Calculated minimum direct gap, effective electron mass and mean nearest-neighbour distance of crystals of three elements

The following table contains calculated values of the minimum direct gap, effective electron mass and mean nearest-neighbour distance for 8 crystals of three elements. The calculations were carried out in VASP with PBEsol. The mean atomic mass is determined by the formula alone and does not come from the calculations.

| crystal | structure | mean atomic mass (u) | minimum direct gap (eV) | electron mass (mₑ) | mean nearest-neighbour distance (Å) |
|---|---|---|---|---|---|
| AlGa5As6 | Pmm2 | 68.76 | 0.632 | 0.039 | 2.4524 |
| LiBiSe2 | R-3m | 93.47 | 0.900 | 0.174 | 2.8293 |
| Sr2GeTe3 | P-3m1 | 105.11 | 0.937 | 0.196 | 3.1751 |
| Ca2MgTe3 | Cc | 81.21 | 2.759 | 0.263 | 2.8731 |
| Y5GaN6 | P-6m2 | 49.86 | 0.977 | 0.336 | 2.2488 |
| K2SnBr6 | P2_1/c | 75.15 | 1.718 | 0.553 | 2.7779 |
| ZrTi3O8 | Immm | 30.23 | 2.123 | 0.957 | 1.9585 |
| In3SbO6 | R3 | 56.22 | 1.678 | 1.078 | 2.1573 |

As a rule, the crystals with the larger effective electron mass are also those with the larger minimum direct gap. This does not hold for In3SbO6 and Ca2MgTe3. The effective electron mass of In3SbO6 is larger (1.078 mₑ against 0.263 mₑ), but its minimum direct gap is smaller (1.678 eV against 2.759 eV). Of the crystals listed, In3SbO6 has the largest effective electron mass, at 1.078 mₑ, and AlGa5As6 the smallest, at 0.039 mₑ.